### Computed distance to the site's neighbours and change in volume per atom of selected point defects in crystals that contain indium

This table covers 15 point defects in crystals that contain indium. For each of them it gives the distance to the site's neighbours and change in volume per atom. The values come from PBE calculations run in VASP.

\begin{tabular}{lrrrr}
\hline
crystal & crystal structure & defect & mean distance to neighbours (Å) & change in volume (\%) \\
\hline
GaInN2 & P-4m2 & Si-doped, −2\% biaxial strain in the (001) plane, cell of 32 atoms & 1.80 & -0.34 \\
Al2GaInN4 & P-42m & 25\% Zn & 2.04 & 1.93 \\
InAlN2 & P3m1 & 25\% C & 2.06 & 4.29 \\
Sc4In3N7 & R-3m & 25\% Ti & 2.20 & -2.77 \\
GaInBi2O6 & R3 & Cd-doped, cell of 30 atoms & 2.24 & -1.91 \\
AlGaIn2N4 & Pm & Pb-doped, cell of 32 atoms & 2.26 & 3.49 \\
Na3InO2 & Pmmm & Pb-doped, cell of 24 atoms & 2.44 & 0.96 \\
AlInP2 & P-4m2 & Ge-doped, cell of 32 atoms & 2.48 & 0.92 \\
InCuSe2 & I-42d & 25\% Ti & 2.50 & -2.16 \\
In2CO & R3m & P-doped, cell of 28 atoms & 2.52 & 2.99 \\
InP & I-4m2 & Si-doped, −1.5\% biaxial strain in the (001) plane, cell of 32 atoms & 2.56 & 0.33 \\
GaIn3As2P2 & Cm & Cd-doped, cell of 32 atoms & 2.61 & -0.59 \\
InPd & P4/mmm & 6.25\% Hg, +1\% biaxial strain in the (001) plane & 2.92 & -0.33 \\
Al5InAs6 & P-3m1 & 5\% Pb & 2.95 & 2.25 \\
Sc3In & P6\_3/mmc & 16.7\% Pb & 3.23 & 0.38 \\
\hline
\end{tabular}

Sorted by change in volume per atom, the table starts with Sc4In3N7 with 25% Ti at -2.77 %. It ends with InAlN2 with 25% C at 4.29 %. Sorting the crystals by change in volume per atom does not put them in any clear order of distance to the site's neighbours. Split the table into the 5 crystals that contain aluminium and the others. The mean change in volume per atom is 2.58 % in the first group. It is -0.34 % in the second.